For 10 crystals of space group P6_3/mcm, the densities were computed with LDA in VASP 6.6.1. The table shows them. The mean atomic mass in the table is not a calculated result. It follows from the formula.

```
crystal	density (g/cm³)	mean atomic mass (u)
Y2Si3O9	3.718	29
In2Si3O9	4.487	33
Nb5C6	6.997	49
Nb5N6	7.715	50
Zr5Si3	6.073	68
Nb5Si3	7.259	69
Zr5Sn3O	8.112	92
Ta3PbS6	7.534	94
Hf3Ti2Ga3	10.201	105
Hf5Si3	11.505	122
```

As a tendency, a higher density goes with a higher mean atomic mass. Compare Nb5N6 with Nb5Si3: density 7.715 g/cm³ against 7.259 g/cm³, mean atomic mass 50 u against 69 u. The density of Nb5N6 is higher, and still its mean atomic mass is lower.

Nb5Si3 is less dense than Nb5N6 because its volume per atom is larger, 15.69 Å³ against 10.73 Å³. This holds although its atoms are heavier, as density is mean atomic mass over volume per atom. Of the crystals, 3 contain oxygen. Their mean density is 5.439 g/cm³, that of the others 8.183 g/cm³. The density ranges from 3.718 g/cm³ for Y2Si3O9 to 11.505 g/cm³ for Hf5Si3.